Calculated band gap, ionisation energy and electron affinity for a set of films with (010) faces that contain oxygen

For each of 9 films with (010) faces that contain oxygen, we calculated the band gap, ionisation energy and electron affinity with LDA, using VASP. The atomic positions and cell shapes had already been relaxed with PBE, not with the method used for these calculations.

| crystal | crystal structure | film | band gap (eV) | ionisation energy (eV) | electron affinity (eV) |
|---|---|---|---|---|---|
| SiO2(010) | Cc | 4.4 Å | 5.3 | 8.57 | 3.289 |
| TiO2(010) | Pnma | 3.8 Å | 3.4 | 8.13 | 4.702 |
| HfTiO4(010) | P2_1/c | 9.5 Å | 2.8 | 7.89 | 5.063 |
| ZrHfO4(010) | Cmmm | 10.4 Å | 2.6 | 7.29 | 4.674 |
| ZrO2(010) | P2_1/c | 7.9 Å | 2.2 | 4.07 | 1.904 |
| NbVO5(010) | Cm | 3.7 Å | 2.1 | 7.20 | 5.058 |
| SiGeO4(010) | Cmmm | 9.3 Å | 1.8 | 7.88 | 6.116 |
| Ge2N2O(010) | Cmc2_1 | 5.8 Å | 1.4 | 6.71 | 5.271 |
| GeSnO4(010) | Cmmm | 13.3 Å | 0.8 | 7.77 | 6.987 |

Of all the crystals in the table, GeSnO4(010) has the largest electron affinity (6.987 eV) and ZrO2(010) has the smallest electron affinity (1.904 eV). There is a general trend for the electron affinity to fall as the band gap rises, although it does not hold for every crystal. TiO2(010) goes against the trend when set beside ZrO2(010). Its band gap is larger, 3.4 eV against 2.2 eV, while its electron affinity is larger, 4.702 eV against 1.904 eV. The 3 crystals that contain germanium have a mean electron affinity of 6.125 eV, compared with 4.115 eV for the rest.